I ran r2SCAN calculations in VASP 6.6.1 for 9 crystals of space group P4_2/mnm, and the table collects the resulting mean nearest-neighbour distance and transverse speed of sound.

```json
[
  {"crystal": "AlN", "mean nearest-neighbour distance (Å)": 1.862, "transverse speed of sound (km/s)": 5.86},
  {"crystal": "NiF2", "mean nearest-neighbour distance (Å)": 1.989, "transverse speed of sound (km/s)": 2.97},
  {"crystal": "Ge", "mean nearest-neighbour distance (Å)": 2.457, "transverse speed of sound (km/s)": 2.87},
  {"crystal": "SnO2", "mean nearest-neighbour distance (Å)": 2.062, "transverse speed of sound (km/s)": 3.80},
  {"crystal": "GaN", "mean nearest-neighbour distance (Å)": 1.920, "transverse speed of sound (km/s)": 3.91},
  {"crystal": "GeO2", "mean nearest-neighbour distance (Å)": 1.881, "transverse speed of sound (km/s)": 4.95},
  {"crystal": "MnF2", "mean nearest-neighbour distance (Å)": 2.090, "transverse speed of sound (km/s)": 2.72},
  {"crystal": "HfO2", "mean nearest-neighbour distance (Å)": 2.078, "transverse speed of sound (km/s)": 3.46},
  {"crystal": "GaP", "mean nearest-neighbour distance (Å)": 2.341, "transverse speed of sound (km/s)": 3.28}
]
```

I see a general tendency for the mean nearest-neighbour distance to be smaller when the transverse speed of sound is higher. It is a tendency, not a law. HfO2 and NiF2 break the pattern. With 3.46 km/s, HfO2 has the higher transverse speed of sound (against 2.97 km/s for NiF2), while its mean nearest-neighbour distance of 2.078 Å is larger than the 1.989 Å of NiF2.